All values of work function and surface energy in this table come from PBE calculations performed with VASP 6.6.1 on 9 films that contain zinc.

| crystal | crystal structure | film | work function (eV) | surface energy (J/m²) |
|---|---|---|---|---|
| Mg2Zn(101) | I4/mmm | 12.4 Å | 3.7 | 0.82 |
| ZnCuSn(110) | Fmmm | 6.8 Å | 3.9 | 0.61 |
| Mg2ZnPd(110) | Heusler | 6.9 Å | 3.9 | 0.88 |
| Zn2Cu5(11-20) | R-3m | 5.3 Å | 4.3 | 1.27 |
| Ti2ZnSi(110) | Pmmm | 9.0 Å | 4.5 | 1.58 |
| ZnPd2(010) | Pnma | 6.3 Å | 4.7 | 1.32 |
| Zn2As3I(001) | C2/c | 15.4 Å | 4.7 | 0.65 |
| ZnAgPt2(110) | P4/mmm | 4.0 Å | 5.0 | 1.41 |
| ZnCuSe2(11-20) | R3m | 7.9 Å | 5.6 | 0.35 |

Within this set, the work function does not follow the surface energy in any obvious way. Across the table, the work function ranges from 3.7 eV for Mg2Zn(101) to 5.6 eV for ZnCuSe2(11-20).